VASP calculations with r2SCAN give the band gap and effective hole mass of the 13 crystals that contain tellurium listed here. Before these calculations, each structure was relaxed with r2SCAN+rVV10. The mean atomic mass requires no calculation beyond the formula. These calculations leave open whether all crystals can be made, and some are known only on paper.

| crystal | structure | band gap (eV) | mean atomic mass (u) | hole mass (mₑ) |
|---|---|---|---|---|
| AlGeTe3 | P-31m | 1.38 | 96.5 | 0.324 |
| W4TeSe4S3 | Pm | 1.05 | 106.3 | 0.879 |
| W3Te5Se | Cm | 1.04 | 140.9 | 1.236 |
| Y2Ge2Te5 | P-3m1 | 1.02 | 106.8 | 0.591 |
| W4Te3Se4S | Pm | 1.00 | 122.2 | 1.028 |
| W3Te5O | Cm | 0.94 | 133.9 | 0.931 |
| W2TeSe2S | Pm | 0.91 | 114.2 | 0.893 |
| Ge3SnTeSe3 | Pm | 0.75 | 87.6 | 0.391 |
| WMoTeS3 | P2_1/m | 0.72 | 83.9 | 0.980 |
| Sc4GeTe7 | P-3m1 | 0.69 | 95.5 | 0.408 |
| As2Te2Se | R-3m | 0.60 | 96.8 | 0.257 |
| Ge2Sb4Te5Se3 | Cm | 0.48 | 107.7 | 1.584 |
| Pb4Sb2Te2S5 | R-3m | 0.47 | 114.4 | 0.140 |

Across the table, the band gap gives little indication of the effective hole mass. Extremes of band gap: AlGeTe3 at 1.38 eV and Pb4Sb2Te2S5 at 0.47 eV. Similar band gap (1.04 eV for W3Te5Se, 1.02 eV for Y2Ge2Te5) does not imply similar effective hole mass here: 1.236 mₑ against 0.591 mₑ.